For 12 crystals that contain titanium I calculated the longitudinal speed of sound, maximum zone-centre phonon frequency without LO shift and minimum optical phonon frequency with PET-MAD-S 1.6, using UPET 0.3.1. The results are in the table below.

| crystal | longitudinal speed of sound (km/s) | max. phonon at Γ, no LO shift (cm⁻¹) | min. optical phonon at Γ (cm⁻¹) |
|---|---|---|---|
| ZrTi4N5 (C2/m) | 8.7 | 574 | 165.3 |
| Ti4CN2 (I4/mmm) | 8.8 | 704 | 233.9 |
| TiCu4Pt (F-43m) | 4.9 | 380 | 86.0 |
| TiTa2NbC4 (P2/m) | 6.6 | 678 | 98.3 |
| BaTiS4 (C2/c) | 4.1 | 513 | 49.8 |
| Hf3Ti2N5 (C2/m) | 6.2 | 569 | 100.2 |
| TiTaSi2 (Pmmm) | 5.6 | 408 | -75.3 |
| Ti3Cu (Pm-3n) | 6.0 | 278 | 141.6 |
| Ti3V2N5 (Immm) | 8.9 | 582 | -85.8 |
| HfTiTaN3 (P3m1) | 5.8 | 558 | 95.1 |
| Ti3Mo5N8 (Pmm2) | 7.8 | 579 | 128.6 |
| TiTa2NbN4 (R3m) | 5.8 | 589 | 98.1 |

Crystals with a higher longitudinal speed of sound mostly have a higher maximum zone-centre phonon frequency without LO shift as well, though not in every case. ZrTi4N5 does not fit the trend. Compared with TiTa2NbN4, its longitudinal speed of sound is higher (8.7 km/s against 5.8 km/s), while its maximum zone-centre phonon frequency without LO shift is lower (574 cm⁻¹ against 589 cm⁻¹). Of all entries, Ti3V2N5 has the highest longitudinal speed of sound, at 8.9 km/s, and BaTiS4 has the lowest, at 4.1 km/s. I list imaginary phonon frequencies as negative numbers in the table. Any negative entry therefore means the structure is not stable as given.